Table of Drude plasma energy, c-axis product of resistivity and mean free path and density for crystals of space group P4/mmm

These are calculated values, not measured ones: Drude plasma energy, c-axis product of resistivity and mean free path and density for 7 crystals of space group P4/mmm, computed with AM05 using VASP. The calculations do not produce the mean atomic mass. It is taken from the formula.

```
crystal  Drude plasma energy (eV)  c-axis product of resistivity and mean free path (×10⁻¹⁶ Ω m²)  density (g/cm³)  mean atomic mass (u)
AuPd                          6.6                                                          11.907           16.123                   152
CuAu                          8.0                                                           8.655           15.273                   130
AgAu                          8.4                                                           9.788           15.144                   152
NbRh                          7.7                                                           5.506           10.662                    98
NiCu                          5.8                                                           8.859            9.424                    61
ZnNi                          6.4                                                           6.361            8.973                    62
Al2NiRu                       5.1                                                          17.397            7.088                    53
```

Of all entries, AgAu has the highest Drude plasma energy (8.4 eV), while the Drude plasma energy of Al2NiRu is lowest (5.1 eV). There is a tendency for the mean atomic mass to be higher where the Drude plasma energy is higher. CuAu and AuPd go against this: the Drude plasma energy of CuAu is higher (8.0 eV against 6.6 eV), yet its mean atomic mass is lower (130 u against 152 u). The mean Drude plasma energy is 5.8 eV among the 3 crystals that contain nickel and 7.7 eV among the others.